## Table of point defects in crystals that contain silicon: distance to the site's neighbours and density of states near the Fermi level

The table lists the distance to the site's neighbours and density of states near the Fermi level of 13 point defects in crystals that contain silicon. All values were calculated with PBEsol in VASP 6.6.1.

\begin{tabular}{lrrrr}
\hline
crystal & crystal structure & defect & mean distance to neighbours (Å) & DOS within 0.4 eV of the Fermi level (states/eV per atom) \\
\hline
TaIrSi & Pnma & Fe-doped, cell of 24 atoms & 2.33 & 0.4 \\
CoNi3Si4 & Pmn2\_1 & 8.33\% Ag & 2.58 & 0.3 \\
Li2Si & R-3m & As-doped, cell of 24 atoms & 2.37 & 0.2 \\
HfCo2Si2 & I4/mmm & 25\% Fe & 2.21 & 0.6 \\
NiSi & Pmmn & Ge-doped, cell of 32 atoms & 2.41 & 0.3 \\
NbSi2 & P6\_422 & Ge-doped, cell of 27 atoms & 2.86 & 0.3 \\
SrSi2 & I4\_1/amd & Ba-doped, cell of 30 atoms & 3.31 & 0.3 \\
SiP2 & Pa-3 & Sb-doped, cell of 24 atoms & 2.61 & 0.1 \\
CaSi2 & R-3m & As-doped, cell of 24 atoms & 2.44 & 0.2 \\
MnAg2SiO4 & P-3m1 & 25\% Pb, +3\% biaxial strain in the (0001) plane & 2.96 & 0.2 \\
TiTa2Si3Ge3 & C2 & 16.7\% Hf & 2.76 & 0.3 \\
Si2GeC & Pmn2\_1 & 12.5\% P & 2.28 & 0.1 \\
HfTiSi2 & Pmn2\_1 & 12.5\% Zr & 2.68 & 0.3 \\
\hline
\end{tabular}

The distance to the site's neighbours ranges from 2.21 Å for HfCo2Si2 with 25% Fe to 3.31 Å for Ba-doped SrSi2. No clear tendency links the distance to the site's neighbours to the density of states near the Fermi level in these data.